Computed maximum gap near the Fermi level, change in volume per atom and distance to the site's neighbours of point defects in crystals that contain zinc

Calculations with LDA in SIESTA 5.4.2 yield the maximum gap near the Fermi level, change in volume per atom and distance to the site's neighbours for 8 point defects in crystals that contain zinc. These values make up the table.

| crystal | crystal structure | defect | max. gap near the Fermi level (eV) | change in volume (%) | mean distance to neighbours (Å) |
|---|---|---|---|---|---|
| ZnIn4CdO8 | F-43m | 6.25% N | 0.441 | 0.4 | 2.1498 |
| ZnO | wurtzite | 5.56% N | 0.852 | 0.0 | 1.9148 |
| Zn3Cd2Te5 | I-4m2 | 20% I | 0.489 | 5.7 | 2.9315 |
| ZnGaInTe4 | I-4 | Li-doped, cell of 35 atoms | 0.924 | −0.5 | 2.7008 |
| MgZnO2 | P3m1 | 11.1% Al | 1.712 | 0.0 | 1.7963 |
| Mg3ZnCd2Se6 | Cm | 8.33% P | 1.429 | −0.7 | 2.4671 |
| ZnS | P6_3mc | 25% Al, +0.5% biaxial strain in the (0001) plane | 2.272 | −0.1 | 2.2818 |
| Mg7ZnO8 | Cmmm | 14.3% Au | 0.288 | 6.0 | 2.2464 |

- Of all crystals in the table, Mg7ZnO8 with 14.3% Au has the largest change in volume per atom, at 6.0 %. The smallest change in volume per atom belongs to Mg3ZnCd2Se6 with 8.33% P, at −0.7 %.
- On the whole, the crystals with the larger maximum gap near the Fermi level are those with the smaller change in volume per atom.
- The tendency does not hold for MgZnO2 with 11.1% Al and Li-doped ZnGaInTe4. Although the maximum gap near the Fermi level is larger for MgZnO2 with 11.1% Al, at 1.712 eV compared with 0.924 eV, its change in volume per atom of 0.0 % is larger than the −0.5 % of Li-doped ZnGaInTe4.
- A further exception appears when ZnS with 25% Al is compared with Mg3ZnCd2Se6 with 8.33% P. Here ZnS with 25% Al shows the larger maximum gap near the Fermi level (2.272 eV against 1.429 eV). Yet its change in volume per atom of −0.1 % is larger than the −0.7 % found for Mg3ZnCd2Se6 with 8.33% P.